This table records the calculated entropy at 298 K and mean nearest-neighbour distance for 10 crystals of space group Pnnm. All calculations were done with PBEsol in Quantum ESPRESSO.

| crystal | entropy at 298 K (J/(K·mol of atoms)) | mean nearest-neighbour distance (Å) |
|---|---|---|
| CaCl2 | 37 | 2.72 |
| FeTe2 | 31 | 2.53 |
| OsS2 | 21 | 2.32 |
| RuSe2 | 27 | 2.44 |
| CuS2 | 30 | 2.16 |
| CdCl2 | 40 | 2.60 |
| RuTe2 | 32 | 2.62 |
| OsP2 | 20 | 2.27 |
| FeP2 | 17 | 2.21 |
| FeS2 | 17 | 2.19 |

A larger mean nearest-neighbour distance tended to go with a higher entropy at 298 K in this set. Comparing OsP2 with CuS2 went against the tendency: the mean nearest-neighbour distance of OsP2 was larger (2.27 Å against 2.16 Å), yet its entropy at 298 K was lower (20 J/(K·mol of atoms) against 30 J/(K·mol of atoms)). Of the crystals in the table, CaCl2 had the largest mean nearest-neighbour distance, at 2.72 Å, and CuS2 the smallest mean nearest-neighbour distance, at 2.16 Å.